## Minimum direct gaps of crystals that contain oxygen

We ran LAK calculations in VASP 6.6.1 for 8 crystals that contain oxygen. The table shows the resulting minimum direct gaps. The geometries come from an earlier relaxation with PBEsol. The column for mean atomic mass comes from the formula alone.

```
crystal    structure  mean atomic mass (u)  minimum direct gap (eV)
TaPb2BiO6      Fm-3m                  90.0                      1.4
CdSnO3           R-3                  55.8                      2.1
K2TeO3           P-3                  42.3                      4.1
WSiGe2O8          P3                  40.4                      3.2
YAlO3           Pnma                  32.8                      6.6
TiO2            Pbcn                  26.6                      3.3
ScAlO3        I4/mcm                  24.0                      3.3
Li7SbO6           R3                  19.0                      4.8
```

Of all entries, YAlO3 has the largest minimum direct gap, 6.6 eV. TaPb2BiO6 has the smallest one, 1.4 eV. A higher mean atomic mass mostly goes with a smaller minimum direct gap here. Compare YAlO3 (mean atomic mass 32.8 u, minimum direct gap 6.6 eV) with ScAlO3 (mean atomic mass 24.0 u, minimum direct gap 3.3 eV). Here the crystal with the higher mean atomic mass has the larger minimum direct gap.